### Calculated density of states near the Fermi level and mean nearest-neighbour distance for a set of crystals of four elements

For 14 crystals of four elements, density of states near the Fermi level and mean nearest-neighbour distance were calculated with PBE in CP2K and are tabulated below. Mean atomic masses derive from the chemical formulas, not from the calculations.

| crystal | structure | mean atomic mass (u) | DOS within 0.2 eV of the Fermi level (states/eV per atom) | mean nearest-neighbour distance (Å) |
|---|---|---|---|---|
| In3Ag3SnSb | Pm | 114 | 0.4 | 2.8911 |
| CoPt3Si2Ge2 | Pm | 106 | 0.3 | 2.4232 |
| Hf2TaVC2 | Cm | 102 | 0.7 | 2.1494 |
| TaPb2BiO6 | P4/mmm | 90 | 0.1 | 2.2449 |
| BaCaIN | Pmm2 | 80 | 0.1 | 2.6210 |
| Al2Ga3Sb4N | Imm2 | 76 | 0.1 | 2.5030 |
| W2MoSi5Ge | Cm | 75 | 0.1 | 2.6145 |
| Ca3Hf3Al2C2 | P-4m2 | 73 | 0.3 | 2.4918 |
| VGeSnC | Pmm2 | 64 | 0.6 | 2.1476 |
| HfTiNb2N4 | Pmm2 | 59 | 0.4 | 2.1976 |
| HfTiCrN3 | I4mm | 53 | 0.4 | 2.0570 |
| Ni2PdSi4Ge | Pm | 51 | 0.4 | 2.3495 |
| CdSnH3F3 | Pmmm | 36 | 0.1 | 1.9750 |
| CdGeH3F3 | Pmmm | 31 | 0.1 | 1.8433 |

Among these crystals, In3Ag3SnSb shows the largest mean nearest-neighbour distance and CdGeH3F3 the smallest, with 2.8911 Å and 1.8433 Å. A larger mean nearest-neighbour distance tends to go with a higher mean atomic mass. Counter to this, the mean atomic mass of Ca3Hf3Al2C2 (73 u) is lower than that of Hf2TaVC2 (102 u), although Ca3Hf3Al2C2 has the larger mean nearest-neighbour distance (2.4918 Å against 2.1494 Å).

These calculations leave open whether all crystals can be made, and some are known only on paper.